## A computational survey of substitution energy and distance to the site's neighbours in silver-doped crystals

The table gives the substitution energy and distance to the site's neighbours of 10 silver-doped crystals, all of which I computed at the PET-OMAD-S level using UPET.

```
crystal,crystal structure,defect,substitution energy (eV),mean distance to neighbours (Å)
Cd8Au5,I-43m,"Ag-doped, cell of 26 atoms",0.139,3.02
LuInAu2,Heusler,"Ag-doped, cell of 32 atoms",0.563,2.94
InPt7,Fm-3m,"Ag-doped, cell of 32 atoms",1.356,2.78
Mg2Si,antifluorite,"Ag-doped, cell of 48 atoms",0.532,2.75
Li2ZnPd4Sn,R-3m,"Ag-doped, cell of 32 atoms",1.133,2.72
ZnCu2GeSe4,I-4,"Ag-doped, cell of 32 atoms",0.288,2.56
Al2CdSe4,I4_1/amd,"Ag-doped, cell of 28 atoms",1.165,2.55
LaRu2Si2,I4/mmm,"Ag-doped, cell of 25 atoms",1.159,2.52
MgHgS2,Cm,"Ag-doped, cell of 32 atoms",3.203,2.49
ZnS,R3m,"Ag-doped, cell of 30 atoms",2.163,2.45
```

Crystals with a larger distance to the site's neighbours tend to have a lower substitution energy. Compare Ag-doped InPt7 and Ag-doped ZnCu2GeSe4. The distance to the site's neighbours of Ag-doped InPt7 is larger (2.78 Å against 2.56 Å), but its substitution energy is higher (1.356 eV against 0.288 eV), contrary to the tendency. The substitution energy ranges from 0.139 eV for Ag-doped Cd8Au5 to 3.203 eV for Ag-doped MgHgS2.

The defects are treated as neutral, and each energy assumes that atoms are exchanged with the pure elements.